For 11 crystals of space group C2 that contain sulfur, formation energy and lattice parameter c were calculated with r2SCAN+D3(BJ) in the unnamed code. The table sums up what came out. The average atomic mass needs no calculation of this kind, since the formula fixes it.

```
crystal        formation energy (eV/atom)   c (Å)  mean atomic mass (u)
GaAg2BSe2S2                         -0.43  5.5610                 64.79
ZrHf2Te2Se2S2                       -1.47  6.5233                102.83
Zr3Te2Se2S2                         -1.49  6.4841                 83.44
InPSe2S2                            -0.46  5.7283                 61.31
Hf3Te2Se2S2                         -1.46  6.5437                112.53
GaPSe2S2                            -0.47  5.5438                 53.79
AlPSe2S2                            -0.61  5.5802                 46.67
Zr2HfTe2Se2S2                       -1.48  6.5080                 93.13
In2Cu2SeS3                          -0.65  5.5555                 66.49
BiTeS2                              -0.23  6.9475                100.17
AlInS2O                             -1.41  6.3027                 44.38
```

Sorting by lattice parameter c mostly sorts by mean atomic mass as well: crystals with a larger lattice parameter c generally show a higher mean atomic mass. Compare AlInS2O with In2Cu2SeS3: AlInS2O has the larger lattice parameter c, 6.3027 Å against 5.5555 Å, and still its mean atomic mass is lower, 44.38 u against 66.49 u. The lattice parameter c is largest for BiTeS2, at 6.9475 Å, and smallest for GaPSe2S2, at 5.5438 Å.